### Overview of energy above the bulk, ionisation energy and band gap in sheets that contain antimony

The values below are energy above the bulk, ionisation energy and band gap of 9 sheets that contain antimony, computed with PBE+D3(BJ) as implemented in Quantum ESPRESSO.

| crystal | form | energy above the bulk (J/m²) | ionisation energy (eV) | band gap (eV) |
|---|---|---|---|---|
| BiSbBr6 | 2 layers | 0.190 | 6.71 | 2.49 |
| Sb4Te4SeS | 2 layers | 0.457 | 4.73 | 0.44 |
| BiSbI6 | single layer | 0.213 | 6.20 | 2.30 |
| Bi2Sb4Te6Se3 | 2 layers | 0.443 | 4.86 | 0.46 |
| BiSb5Te9 | single layer | 0.475 | 4.96 | 0.78 |
| HgSbS3 | single layer | 0.344 | 6.20 | 1.27 |
| Bi4Sb2Te9 | single layer | 0.459 | 5.12 | 0.86 |
| Bi2Sb4Te3Se6 | 2 layers | 0.415 | 5.22 | 0.52 |
| Sb4Se3S3 | 2 layers | 0.385 | 5.35 | 0.36 |

Of all entries, BiSbBr6 has the largest band gap, 2.49 eV, and Sb4Se3S3 the smallest, 0.36 eV. As a tendency, the ionisation energy grows with the band gap across these crystals.

The tendency does not hold for BiSb5Te9 and Sb4Se3S3. With 0.78 eV against 0.36 eV, BiSb5Te9 leads in band gap, while its ionisation energy of 4.96 eV is lower than the 5.35 eV of Sb4Se3S3. Averaged over the 4 crystals that contain selenium, the band gap is 0.45 eV, compared with 1.54 eV for the rest.